The following table gives calculated values of band gap and effective electron mass for 7 crystals that contain tin. The calculations were carried out in VASP 6.6.1 at the RPBE level.

```
crystal,structure,band gap (eV),electron mass (mₑ)
SnC2O6,C222,2.0,0.595
WSnO5,Pmc2_1,0.8,0.474
ZrHfGeSnO8,I-4,3.1,0.477
Si22GeSn,P1,0.6,0.287
BeCdSn2P4,I-4,0.7,0.096
SnO2,rutile,0.5,0.158
Ge2SnO6,C222,2.3,0.384
```

A general tendency emerges from the data, in that a larger band gap is usually found in crystals with a larger effective electron mass. One pair that departs from this trend is SnC2O6 and ZrHfGeSnO8. Although the effective electron mass of SnC2O6 is larger (0.595 mₑ compared with 0.477 mₑ), its band gap of 2.0 eV is smaller than the 3.1 eV found for ZrHfGeSnO8. Of all the crystals listed, ZrHfGeSnO8 shows the largest band gap (3.1 eV) and SnO2 the smallest (0.5 eV). Although the effective electron mass is almost identical for WSnO5 (0.474 mₑ) and ZrHfGeSnO8 (0.477 mₑ), their band gap differs markedly, at 0.8 eV against 3.1 eV. If only the 3 crystals that contain germanium are considered, the average band gap is 2.0 eV, whereas the other crystals give an average of 1.0 eV.